# Overview of electron affinity and minimum direct gap in films with (100) faces that contain germanium

This page collects the electron affinity and minimum direct gap of 9 films with (100) faces that contain germanium, as calculated with PBE in GPAW 26.7.0.

```json
[
  {"crystal": "Si3GeC2(100)", "crystal structure": "Imm2", "film": "8.1 Å", "electron affinity (eV)": 4.89, "minimum direct gap (eV)": 0.364},
  {"crystal": "Si5Ge2C(100)", "crystal structure": "I-4", "film": "5.3 Å", "electron affinity (eV)": 4.24, "minimum direct gap (eV)": 0.780},
  {"crystal": "TiGeO4(100)", "crystal structure": "Cmmm", "film": "9.7 Å", "electron affinity (eV)": 6.42, "minimum direct gap (eV)": 1.026},
  {"crystal": "Si4GeSn(100)", "crystal structure": "Imm2", "film": "6.0 Å, H-capped", "electron affinity (eV)": 3.47, "minimum direct gap (eV)": 1.123},
  {"crystal": "Si2Ge(100)", "crystal structure": "I-4m2", "film": "7.9 Å, H-capped", "electron affinity (eV)": 3.46, "minimum direct gap (eV)": 1.210},
  {"crystal": "SiGe2(100)", "crystal structure": "Pmn2_1", "film": "8.0 Å, H-capped", "electron affinity (eV)": 3.34, "minimum direct gap (eV)": 1.250},
  {"crystal": "MgGeN2(100)", "crystal structure": "Pna2_1", "film": "5.6 Å", "electron affinity (eV)": 3.47, "minimum direct gap (eV)": 1.540},
  {"crystal": "Si4Ge(100)", "crystal structure": "C2/m", "film": "5.6 Å, H-capped", "electron affinity (eV)": 3.30, "minimum direct gap (eV)": 1.852},
  {"crystal": "Si3Ge(100)", "crystal structure": "Pmn2_1", "film": "3.9 Å, H-capped", "electron affinity (eV)": 2.77, "minimum direct gap (eV)": 3.203}
]
```

The electron affinity and the minimum direct gap run roughly against each other in this table, in that a larger electron affinity usually comes with a smaller minimum direct gap. This does not hold for MgGeN2(100) and Si2Ge(100). The electron affinity of MgGeN2(100) is larger (3.47 eV against 3.46 eV), but its minimum direct gap of 1.540 eV is larger than the 1.210 eV of Si2Ge(100). In this set, Si3Ge(100) has the smallest electron affinity, at 2.77 eV, and TiGeO4(100) the largest electron affinity, at 6.42 eV.